Below are the ionisation energy, minimum direct gap and electron affinity of 11 single layers. None of these numbers comes from experiment. They were all calculated in GPAW 26.7.0 at the HSE06@PBE level. Before these calculations, each structure was relaxed with PBE+D3(BJ).

```
crystal     ionisation energy (eV)  minimum direct gap (eV)  electron affinity (eV)
GeSn2Se6                       6.3                    1.455                     5.2
WMoO4                          6.9                    2.508                     5.0
ZrSeS                          6.2                    2.316                     4.7
ZrHf2Se3S3                     6.2                    1.707                     4.7
Zr2HfSe6                       5.9                    1.426                     4.7
SrSbSe3                        6.5                    2.362                     4.4
ZnCd3Se4                       6.7                    2.881                     3.8
ZnCdCl4                        8.8                    5.430                     3.4
AuBr                           5.9                    2.877                     3.0
H3OF                          10.6                    9.200                     1.4
SrH4O3                         7.2                    6.075                     1.1
```

In this set, GeSn2Se6 has the largest electron affinity: 5.2 eV. SrH4O3 lies at the other end, with 1.1 eV. The minimum direct gap and the electron affinity tend to move in opposite directions in this table. A crystal with a larger minimum direct gap will most often have a smaller electron affinity. A few may break the pattern. The trend does not hold for every pair. Compare WMoO4 with ZrSeS. The minimum direct gap of WMoO4 is 2.508 eV, that of ZrSeS is 2.316 eV. But the electron affinity of WMoO4 is larger, at 5.0 eV against 4.7 eV. Look at the 6 crystals that contain selenium. On average their electron affinity is 4.6 eV. For all the others it is 2.8 eV.